**A comparison of Poisson's ratio, minimum optical phonon frequency, mean nearest-neighbour distance and longitudinal speed of sound among crystals of space group R3**

The Poisson's ratio, minimum optical phonon frequency, mean nearest-neighbour distance and longitudinal speed of sound shown below for 18 crystals of space group R3 were calculated with PET-OMAD-S, with every run done in UPET.

| crystal | Poisson's ratio | min. optical phonon at Γ (cm⁻¹) | mean nearest-neighbour distance (Å) | longitudinal speed of sound (km/s) |
|---|---|---|---|---|
| Li2TiWO6 | 0.25 | 159 | 1.88 | 6.050 |
| SrHfC3N6 | 0.27 | 88 | 1.43 | 4.101 |
| Co3PdSi4 | 0.32 | 138 | 2.32 | 6.793 |
| Ge3Sn3N8 | 0.32 | 90 | 1.89 | 5.627 |
| Li2ZrMoO6 | 0.23 | 156 | 1.93 | 6.350 |
| Li2TiMoO6 | 0.28 | 164 | 1.86 | 6.552 |
| Na2TiWO6 | 0.32 | 69 | 1.96 | 5.746 |
| Mg2HfGeSe6 | 0.33 | 62 | 2.60 | 4.035 |
| Li2HfMoO6 | 0.24 | 143 | 1.94 | 5.744 |
| Ti3V3GaGe | 0.34 | 121 | 2.49 | 5.646 |
| Si13Sn | 0.27 | 99 | 2.36 | 7.221 |
| Y2Sc3GaN6 | 0.32 | 90 | 2.09 | 7.005 |
| Hf3Si3N8 | 0.30 | 79 | 1.80 | 5.837 |
| Sn3TeSe3S2 | 0.24 | 59 | 2.66 | 2.876 |
| Li2TaVSe6 | 0.34 | 46 | 2.42 | 3.333 |
| Li2MoSnO6 | 0.23 | 161 | 1.93 | 6.702 |
| ZrSi5C6 | 0.25 | 147 | 1.90 | 9.671 |
| Ru4Si3Ge | 0.30 | 133 | 2.39 | 5.863 |

Li2TiMoO6 has the highest minimum optical phonon frequency in the set, at 164 cm⁻¹, while the lowest minimum optical phonon frequency belongs to Li2TaVSe6, at 46 cm⁻¹. Crystals with a higher minimum optical phonon frequency tend to have a higher longitudinal speed of sound as well, though not without exceptions. Li2TiWO6 goes against the trend when set beside Si13Sn. Its minimum optical phonon frequency is higher, 159 cm⁻¹ against 99 cm⁻¹, while its longitudinal speed of sound is lower, 6.050 km/s against 7.221 km/s. Replacing one element by the member below it in the same group lowers the minimum optical phonon frequency at every step: Li2TiMoO6 164 cm⁻¹, Li2ZrMoO6 156 cm⁻¹, Li2HfMoO6 143 cm⁻¹. Mean minimum optical phonon frequency: 56 cm⁻¹ for the 3 crystals that contain selenium, 122 cm⁻¹ for all others.